**Table of electron affinity, minimum direct gap and ionisation energy for sheets that contain platinum**

We calculated the electron affinity, minimum direct gap and ionisation energy of 6 sheets that contain platinum with LDA in SIESTA. The results are collected in the table below. Before these calculations, the structures had been relaxed with PBE+D3(BJ), which is a different method.

| crystal | form | electron affinity (eV) | minimum direct gap (eV) | ionisation energy (eV) |
|---|---|---|---|---|
| PtO2 | 2 layers | 5.89 | 1.917 | 7.28 |
| Pt3Se4S2 | single layer | 4.62 | 1.481 | 6.06 |
| Pt4SnSe10 | single layer | 4.76 | 1.060 | 5.71 |
| PtSnSe2S2 | single layer | 4.92 | 1.169 | 5.62 |
| HfPtSe4 | single layer | 4.92 | 0.728 | 5.52 |
| PtSe2 | 2 layers | 4.97 | 0.785 | 5.16 |

The minimum direct gap is largest for PtO2, at 1.917 eV, and smallest for HfPtSe4, at 0.728 eV. As a rule of thumb for this table, the higher the ionisation energy, the larger the minimum direct gap. Not every pair of crystals follows it. Compare Pt4SnSe10 and PtSnSe2S2. Pt4SnSe10 has the higher ionisation energy, 5.71 eV against 5.62 eV. Its minimum direct gap, however, is smaller: 1.060 eV against 1.169 eV.